The table lists the distance to the site's neighbours and change in volume per atom of 9 point defects in crystals that contain gold, which I calculated with PET-OMAD-S in UPET.

```
crystal     crystal structure                      defect  mean distance to neighbours (Å)  change in volume (%)
YScGaAu                 P-43m  La-doped, cell of 32 atoms                            3.087                 1.169
AlAuS2               P6_3/mmc                    12.5% Cd                            2.438                 0.609
CuAu                   P4/mmm  Cd-doped, cell of 32 atoms                            2.747                 0.476
InAuO2                   R-3m                       25% N                            2.132                -0.112
ScAu2                  I4/mmm  Mg-doped, cell of 27 atoms                            2.873                -0.317
KIn6Au4                 P-6m2                    16.7% Cd                            2.880                -0.703
NaAu2             cubic Laves  Hf-doped, cell of 24 atoms                            3.224                -1.020
Ca3Au3Sb2P                P-6                       25% S                            2.917                -1.213
GaInAu           half-Heusler  Al-doped, cell of 24 atoms                            2.571                -1.821
```

Across these crystals, the distance to the site's neighbours shows no clear dependence on the change in volume per atom.